Crystals that contain bismuth and their calculated formation energy and mean nearest-neighbour distance

For 10 crystals that contain bismuth, I computed the formation energy and mean nearest-neighbour distance with SIESTA 5.4.2 at the LDA level, and the results are collected in the following table.

| crystal | formation energy (eV/atom) | mean nearest-neighbour distance (Å) |
|---|---|---|
| B3BiAs2 (P3m1) | 0.35 | 2.0995 |
| V3BiSb (R-3m) | 0.03 | 2.6535 |
| Mg2Bi (P6/mmm) | 0.02 | 3.0668 |
| Ga4BiSb3 (P-43m) | -0.08 | 2.6500 |
| BiSb3Te5S (R3m) | -0.18 | 2.9851 |
| PbBi6Te10 (R-3m) | -0.25 | 3.1079 |
| SrHfBiSb5 (P4/mmm) | -0.25 | 3.2069 |
| LiBi (CsCl type) | -0.43 | 3.0724 |
| Ba2Sr2BiSb (Imm2) | -0.94 | 3.4257 |
| Ba4BiSb (I4mm) | -0.96 | 3.5112 |

A larger mean nearest-neighbour distance usually goes with a lower formation energy in this table. The tendency does not hold for SrHfBiSb5 and LiBi. The mean nearest-neighbour distance is 3.2069 Å for SrHfBiSb5 and 3.0724 Å for LiBi, so it is larger for SrHfBiSb5, whereas the formation energy of SrHfBiSb5 (-0.25 eV/atom) is higher than that of LiBi (-0.43 eV/atom). The formation energy ranges from -0.96 eV/atom for Ba4BiSb to 0.35 eV/atom for B3BiAs2.